Crystals that contain titanium: densities

With PBE in VASP, the densities were calculated for 13 crystals that contain titanium. The table collects the results. Mean atomic masses are derived from the formulas and do not come from the calculations.

| crystal | density (g/cm³) | mean atomic mass (u) |
|---|---|---|
| Li2Ti3NbO8 (R-3m) | 4.1 | 27.03 |
| Ti4Si3Ge (Cmmm) | 4.8 | 43.54 |
| Zr2HfTiSe8 (I-42m) | 6.0 | 86.71 |
| HfTi2O6 (P-3m1) | 6.9 | 41.14 |
| BaTiF6 (P2/m) | 3.9 | 37.40 |
| Ti5Al (P-62m) | 4.3 | 44.39 |
| TiV2H4 (I4_1/a) | 4.8 | 21.97 |
| ZrTiSi2O8 (P3) | 2.3 | 26.94 |
| TiCrAlC (P6_3mc) | 4.7 | 34.71 |
| Hf2Ti3C2N3 (R3m) | 8.7 | 56.66 |
| TiTaSi2 (P-6m2) | 7.6 | 71.25 |
| TiSiO4 (P-3m1) | 1.9 | 23.32 |
| Ba2HfTiSe6 (Pmm2) | 5.8 | 97.48 |

As a tendency, density and mean atomic mass rise together. Entries with a higher density generally show a higher mean atomic mass. Not every pair follows this. TiV2H4 has a higher density than BaTiF6, 4.8 g/cm³ against 3.9 g/cm³, yet its mean atomic mass is lower: 21.97 u against 37.40 u. BaTiF6 is the less dense of the two even though its atoms are heavier. The reason is that they take up more room, with a volume per atom of 15.8 Å³ against 7.6 Å³ for TiV2H4. A mean density of 6.8 g/cm³ is found for the 4 crystals that contain hafnium, and one of 4.3 g/cm³ for all others. Of all entries, Hf2Ti3C2N3 has the highest density (8.7 g/cm³) and TiSiO4 the lowest (1.9 g/cm³).